Using the unnamed code with rVV10, elastic constant C44, shear modulus, elastic constant C33 and elastic constant C11 were computed for 9 crystals that contain titanium, and these values make up the table below.

| crystal | C44 (GPa) | shear modulus (GPa) | C33 (GPa) | C11 (GPa) |
|---|---|---|---|---|
| Hf3TiTe8 (R-3m) | 5 | 12.69 | 37.83 | 69 |
| TiGaCl6 (R3) | 6 | 10.49 | 28.44 | 52 |
| TiCoCl6 (R3) | 7 | 11.18 | 31.99 | 49 |
| TiMo3Te8 (P-6m2) | 13 | 20.89 | 44.95 | 94 |
| TiMo3Se8 (P-6m2) | 11 | 26.07 | 54.03 | 147 |
| ZrTiSe2S2 (P3m1) | 11 | 22.38 | 42.67 | 111 |
| TiMo3S8 (P-6m2) | 10 | 30.18 | 56.00 | 188 |
| TiSnSeS3 (P3m1) | 8 | 20.12 | 38.22 | 118 |
| Ti3WTe8 (P-6m2) | 8 | 17.04 | 47.86 | 89 |

Elastic constant C33 and shear modulus tend to move together here, a higher elastic constant C33 mostly coming with a higher shear modulus. Ti3WTe8 runs against this trend. Its elastic constant C33 is higher than that of ZrTiSe2S2 (47.86 GPa against 42.67 GPa), yet its shear modulus is lower (17.04 GPa against 22.38 GPa). Splitting the table helps. For the 3 crystals that contain molybdenum, the mean elastic constant C33 is 51.66 GPa, and for the remaining ones it is 37.84 GPa.